I calculated the minimum direct gap and density of 10 crystals of two elements with MS2, using VASP, and the values are collected in the table below.

```
crystal    structure  minimum direct gap (eV)  density (g/cm³)
TiC      zinc blende                     0.58            3.785
CrSi2         P6_222                     0.97            5.167
InP      zinc blende                     1.00            4.705
InP         wurtzite                     1.05            4.704
SiGe            P3m1                     1.20            3.909
GaN        NiAs type                     1.80            7.260
GaP      zinc blende                     2.45            4.147
YbTe       rock salt                     2.50            8.149
AlP      zinc blende                     4.06            2.356
BeO      zinc blende                     8.16            3.050
```

There is no pattern I can make out linking density to minimum direct gap for these crystals. The series AlP 2.356 g/cm³, GaP 4.147 g/cm³, InP (zinc blende) 4.705 g/cm³ shows the density growing steadily as the element moves down the group.